Computed lattice parameter a and lattice parameter b for crystals of space group Pnma

For 6 crystals of space group Pnma, the table reports the lattice parameter a and lattice parameter b as calculated with OFR2 in VASP 6.6.1. The mean atomic mass does not come from the calculations. It follows from the formula.

```
crystal   a (Å)   b (Å)  mean atomic mass (u)
PtSi     5.5962  3.6076                111.58
ZrTe     7.3799  3.7654                109.41
RuGe     5.9308  3.0595                 86.85
NiGe     5.3056  3.4358                 65.66
CoSi     5.2331  2.9041                 43.51
NiSi     5.1370  3.3120                 43.39
```

A higher mean atomic mass generally goes along with a larger lattice parameter a in this table, although the trend is not strict. Compared with ZrTe, PtSi has a higher mean atomic mass (111.58 u against 109.41 u) and still a lattice parameter a that is smaller (5.5962 Å against 7.3799 Å). The mean lattice parameter a is 5.3221 Å for the 3 crystals that contain silicon and 6.2054 Å for all other entries.